## Calculated change in volume per atom and substitution energy of point defects in crystals that contain arsenic

Below are 8 point defects in crystals that contain arsenic. Their change in volume per atom and substitution energy come from calculations with PBEsol in the unnamed plane-wave code.

| crystal | crystal structure | defect | change in volume (%) | substitution energy (eV) |
|---|---|---|---|---|
| Ga2In2AsN3 | R3m | Pb-doped, cell of 32 atoms | 1.510 | 1.962 |
| GaAs | zinc blende | Ta-doped, cell of 32 atoms | 1.156 | 2.579 |
| GaAlAs2 | P3m1 | Cd-doped, cell of 48 atoms | 0.728 | 1.136 |
| AlAs | zinc blende | Fe-doped, cell of 54 atoms | −0.232 | 2.375 |
| GaIn2AsP2 | Cm | Hg-doped, cell of 36 atoms | −0.299 | 1.171 |
| Cu3AsS4 | I-42m | Ge-doped, cell of 32 atoms | −0.352 | −1.171 |
| Ga5InBAs7 | R3m | Cd-doped, cell of 56 atoms | −0.364 | 0.447 |
| Ga6Sb3As2P | Cm | Si-doped, cell of 24 atoms | −2.777 | 0.446 |

The change in volume per atom and the substitution energy tend to rise together. A crystal with a larger change in volume per atom usually has a higher substitution energy too. Compare Pb-doped Ga2In2AsN3 with Ta-doped GaAs. The change in volume per atom is larger for Pb-doped Ga2In2AsN3 (1.510 %) than for Ta-doped GaAs (1.156 %). But the substitution energy of Pb-doped Ga2In2AsN3 (1.962 eV) is lower than that of Ta-doped GaAs (2.579 eV). The substitution energy is highest for Ta-doped GaAs, at 2.579 eV. It is lowest for Ge-doped Cu3AsS4, at −1.171 eV.